We calculated the mean nearest-neighbour distance and density of 10 crystals that contain zirconium with rigid-ion Morse as implemented in LAMMPS, and the values are collected in the table. The mean atomic mass column was determined from the composition alone and did not depend on the calculations.

\begin{tabular}{lrrrr}
\hline
crystal & structure & mean atomic mass (u) & mean nearest-neighbour distance (Å) & density (g/cm³) \\
\hline
CaSc2ZrO6 & P2\_1/c & 31.72 & 2.103 & 4.1 \\
SrZrAl2O6 & Imm2 & 32.88 & 1.960 & 5.2 \\
Zr2SiGeO8 & Imm2 & 34.26 & 1.878 & 5.2 \\
SrCaZrTiO6 & P-42c & 36.28 & 2.098 & 4.7 \\
Zr3TiO8 & I-42m & 37.46 & 1.987 & 5.6 \\
Zr3TiO8 & C222 & 37.46 & 2.022 & 4.6 \\
Zr3TiO8 & R-3m & 37.46 & 2.160 & 5.8 \\
ZrGeO4 & Pmmn & 37.98 & 1.951 & 5.8 \\
BaSrZrTiO6 & P4\_2/mmc & 46.00 & 2.162 & 5.7 \\
ZrSn3O8 & I-42m & 47.95 & 2.010 & 7.0 \\
\hline
\end{tabular}

In this set of crystals, the mean nearest-neighbour distance varied without any apparent dependence on the mean atomic mass. With 2.162 Å, BaSrZrTiO6 showed the largest mean nearest-neighbour distance of all entries. At the other end, the mean nearest-neighbour distance of Zr2SiGeO8 was 1.878 Å.